Change in volume per atom, maximum gap near the Fermi level and distance to the site's neighbours for a set of point defects in crystals that contain selenium

For 12 point defects in crystals that contain selenium, the change in volume per atom, maximum gap near the Fermi level and distance to the site's neighbours were calculated with PBE+D3(BJ) using VASP. The results are given in the table.

| crystal | crystal structure | defect | change in volume (%) | max. gap near the Fermi level (eV) | mean distance to neighbours (Å) |
|---|---|---|---|---|---|
| MoSe2 | P6_3/mmc | 6.25% P, −3% biaxial strain in the (0001) plane | -1.842 | 0.41 | 2.39 |
| Mo2SeS3 | Pmn2_1 | 8.33% P | -1.289 | 0.44 | 2.42 |
| WSeS | P6_3mc | Re-doped, cell of 24 atoms | -1.000 | 0.58 | 2.47 |
| Mo4Te3Se5 | P3m1 | S-doped, cell of 36 atoms | -0.524 | 0.36 | 2.41 |
| BiSeI | Pnma | 12.5% As | -0.473 | 1.24 | 2.82 |
| HfSe2 | CdI2 type | Zr-doped, cell of 27 atoms | 0.072 | 0.24 | 2.68 |
| WMoSe4 | P-3m1 | 16.7% Nb | 0.248 | 0.38 | 2.57 |
| GeSn4Se5S5 | P3m1 | 6.67% Cl | 0.777 | 0.20 | 2.78 |
| Sn3Se4S2 | P3m1 | Bi-doped, cell of 36 atoms | 0.840 | 0.32 | 2.79 |
| MoSeS | P3m1 | I-doped, cell of 36 atoms | 0.862 | 0.44 | 2.76 |
| GaInSe2 | R3m | Te-doped, cell of 28 atoms | 1.642 | 0.32 | 2.80 |
| Sn4Se3S5 | Pm | I-doped, cell of 24 atoms | 2.889 | 0.61 | 3.03 |

Of the crystals in the table, I-doped Sn4Se3S5 has the largest change in volume per atom (2.889 %) and MoSe2 with 6.25% P the smallest change in volume per atom (-1.842 %). Crystals with a larger distance to the site's neighbours tend to have a larger change in volume per atom, although not without exception. BiSeI with 12.5% As and I-doped MoSeS do not follow this trend. BiSeI with 12.5% As has the larger distance to the site's neighbours (2.82 Å against 2.76 Å), but its change in volume per atom is smaller (-0.473 % against 0.862 %). The mean change in volume per atom is 1.502 % over the 3 entries that contain tin and -0.256 % over all other entries.